## Table of calculated minimum direct gaps: crystals that contain tellurium

The following table gives the minimum direct gaps of 9 crystals that contain tellurium, as calculated in GPAW with TASK. The structures used here come from an earlier relaxation with r2SCAN+D3(BJ). No calculation was needed for the mean atomic mass, since it follows from the formula.

```
crystal,mean atomic mass (u),minimum direct gap (eV)
Sb4Te4SeS (P2/m),110.8,0.59
ScSbTe2Se (P2_1/m),100.2,1.54
BeTe (R-3m),68.3,3.94
ZnTe (R-3m),96.5,1.85
Ga2TeSe (P6_3mc),86.5,1.61
BeTe (P-3m1),68.3,3.83
Bi4Te4SeS (P2/m),145.7,1.05
TeI2 (rutile),127.1,1.38
MgTe (R-3m),76.0,4.16
```

Of the crystals in the table, MgTe has the largest minimum direct gap, at 4.16 eV, and Sb4Te4SeS has the smallest, at 0.59 eV. The minimum direct gap and the mean atomic mass mostly move in opposite directions. A crystal with a larger minimum direct gap usually has a lower mean atomic mass. One exception: MgTe has a larger minimum direct gap than BeTe (P-3m1) (4.16 eV against 3.83 eV), while the mean atomic mass of MgTe is higher (76.0 u against 68.3 u). Splitting the table by whether the crystals contain selenium gives 4 crystals with a mean minimum direct gap of 1.20 eV, and a mean of 3.03 eV for the rest.